Below are the minimum direct gaps of 17 crystals that contain gallium. They were calculated with HSE06. The program was PySCF 2.15.1. Before these calculations, the structures were relaxed with another method. That method was r2SCAN. The column for mean atomic mass needs no calculation. It is taken from the chemical formula.

| crystal | mean atomic mass (u) | minimum direct gap (eV) |
|---|---|---|
| Ga2SbAs (P-4m2) | 84 | 0.46 |
| GaInAs2 (P-4m2) | 84 | 0.41 |
| GaIn3As2P2 (Pmm2) | 78 | 0.75 |
| GaAs (zinc blende) | 72 | 1.13 |
| Ga4As3P (Amm2) | 67 | 1.42 |
| Ga2AsP (P-4m2) | 61 | 1.81 |
| Ga2AsP (Pmn2_1) | 61 | 1.84 |
| GaIn3N4 (P-4m2) | 59 | 0.71 |
| Ga3AsPN (Imm2) | 55 | 0.52 |
| GaInN2 (P3m1) | 53 | 1.23 |
| GaP (zinc blende) | 50 | 2.64 |
| GaP (wurtzite) | 50 | 2.11 |
| YGaN2 (P-4m2) | 47 | 2.78 |
| YScGaN3 (P3m1) | 41 | 2.86 |
| Al2GaP3 (P3m1) | 36 | 2.95 |
| GaAlN2 (P3m1) | 31 | 4.08 |
| GaAl3N4 (P-4m2) | 26 | 4.61 |

Among these crystals, the minimum direct gap is largest for GaAl3N4 (4.61 eV). It is smallest for GaInAs2 (0.41 eV). The table shows a tendency. The mean atomic mass mostly falls as the minimum direct gap grows.

Ga4As3P and Ga3AsPN form an exception. Ga4As3P has the larger minimum direct gap of the two, with 1.42 eV against 0.52 eV. Its mean atomic mass, however, is higher, with 67 u against 55 u. 3 crystals in the table contain aluminium. Their mean minimum direct gap is 3.88 eV. The mean for the other crystals is 1.48 eV.